## The substitution energy and change in volume per atom of antimony-doped crystals

My calculations with AM05 in VASP gave the substitution energy and change in volume per atom of the 6 antimony-doped crystals shown in the table.

| crystal | crystal structure | defect | substitution energy (eV) | change in volume (%) |
|---|---|---|---|---|
| LaSn3 | Cu3Au type | Sb-doped, cell of 32 atoms | −0.060 | −0.02 |
| Si3Ge4Sn | Amm2 | Sb-doped, −2% biaxial strain in the (001) plane, cell of 32 atoms | 0.491 | 0.35 |
| SiGe2Sn | R3m | Sb-doped, cell of 28 atoms | 0.532 | 0.48 |
| Si7Ge5 | R3 | Sb-doped, cell of 24 atoms | 0.923 | 2.09 |
| TiTa2Si2 | P4/mbm | Sb-doped, cell of 30 atoms | 2.745 | 2.23 |
| SiGe2 | P3m1 | Sb-doped, cell of 24 atoms | 0.878 | 2.80 |

At the top of the range for change in volume per atom is Sb-doped SiGe2 with 2.80 %, and at the bottom is Sb-doped LaSn3 with −0.02 %. In general I found that a higher substitution energy goes together with a larger change in volume per atom, but not in every case. For Sb-doped Si7Ge5 and Sb-doped SiGe2, the relation is reversed. The substitution energy of Sb-doped Si7Ge5 is higher (0.923 eV against 0.878 eV), but its change in volume per atom is smaller (2.09 % against 2.80 %). The defects are neutral, and their energies are for atoms exchanged with the pure elements.